Results for crystals of four elements: elastic constant C13, elastic constant C33 and elastic constant C11

For 20 crystals of four elements, the elastic constant C13, elastic constant C33 and elastic constant C11 were calculated with PET-OMAD-S, using UPET 0.3.1, and are collected in the table. The mean atomic mass was obtained from the formula, not from the calculations.

```
crystal             C13 (GPa)  C33 (GPa)  C11 (GPa)  mean atomic mass (u)
InCdSbS4 (I-4)             16         29       29.3                  68.2
Ag2SnPbTe4 (I-4)           35         48       40.8                 131.5
Mg6Te2SeS3 (P31m)          33         62       63.9                  48.0
Ba2ZrTiTe6 (P-3m1)         18         70       57.2                 117.9
BaZnGaPt (R3m)             21         79      118.2                 116.9
ZnSiBiAs (R3m)             22         81       99.9                  94.3
CsCuICl (P4/mmm)            7         88       16.2                  89.7
LuYBiAs (R3m)              51         89       91.4                 136.9
AlGa2InAs4 (I-42m)         47         90       88.3                  72.6
ZnAlSbTe (R3m)             26         99       88.7                  85.4
In5AsP2N2 (I-4m2)          67        107      141.6                  73.9
CuAg4AuSn6 (R-3)           54        125       87.9                 117.0
AlInSbN (R3m)              43        144      100.3                  69.4
Ga3SbPN (P3m1)             50        152      102.3                  62.7
Zr2Ge2SeS (P4mm)           67        196      194.7                  73.1
Pt6SiGeSn (P-6)           167        213      247.6                 154.4
Mg6WSO12 (R-3)            101        247      252.3                  27.7
Sc3GaIn3N7 (R3m)           94        369      351.7                  46.2
Ti2VC2N (P-3m1)           174        482      503.9                  30.8
Hf2NbCN2 (I4mm)           107        550      465.5                  81.7
```

In general, the elastic constant C13 is higher where the elastic constant C33 is higher. One exception is given by CsCuICl and Ag2SnPbTe4, with values of elastic constant C33 of 88 GPa and 48 GPa and values of elastic constant C13 of 7 GPa and 35 GPa. Here the crystal with the higher elastic constant C33, CsCuICl, has the lower elastic constant C13. Against the tendency as well, an elastic constant C13 of 43 GPa is computed for AlInSbN, which is lower than the 51 GPa of LuYBiAs, although the elastic constant C33 of AlInSbN (144 GPa) is higher than that of LuYBiAs (89 GPa). Of the listed crystals, Ti2VC2N has the highest elastic constant C13, at 174 GPa, and CsCuICl the lowest, at 7 GPa.